## Elastic constant C44, longitudinal speed of sound and Debye temperature in a set of crystals of space group P4/mmm

Here we look at 8 crystals of space group P4/mmm. Their elastic constant C44, longitudinal speed of sound and Debye temperature were calculated with EAM, using LAMMPS 22 Jul 2025, and are given in the table.

\begin{tabular}{lrrr}
\hline
crystal & C44 (GPa) & longitudinal speed of sound (km/s) & elastic Debye temperature (K) \\
\hline
Fe9CoPd2 & 111 & 5.573 & 412 \\
AlFeNi6 & 94 & 5.326 & 413 \\
TiTa4Mo5 & 99 & 5.100 & 343 \\
Fe4CoPd5 & 88 & 5.003 & 334 \\
CoNi2Pd & 84 & 4.879 & 349 \\
FeNiPd2 & 82 & 4.793 & 314 \\
Fe4Ni2PdPt & 83 & 4.434 & 301 \\
Ag3Au & 47 & 3.471 & 208 \\
\hline
\end{tabular}

Most of the time, the crystals whose elastic constant C44 is higher are also the ones whose longitudinal speed of sound is higher. One case that goes against this is TiTa4Mo5 compared with AlFeNi6. With an elastic constant C44 of 99 GPa against 94 GPa, TiTa4Mo5 has the higher elastic constant C44, but its longitudinal speed of sound of 5.100 km/s is lower than the 5.326 km/s of AlFeNi6. Fe9CoPd2 comes out with the highest elastic constant C44 in the table, 111 GPa, while Ag3Au has the lowest, 47 GPa.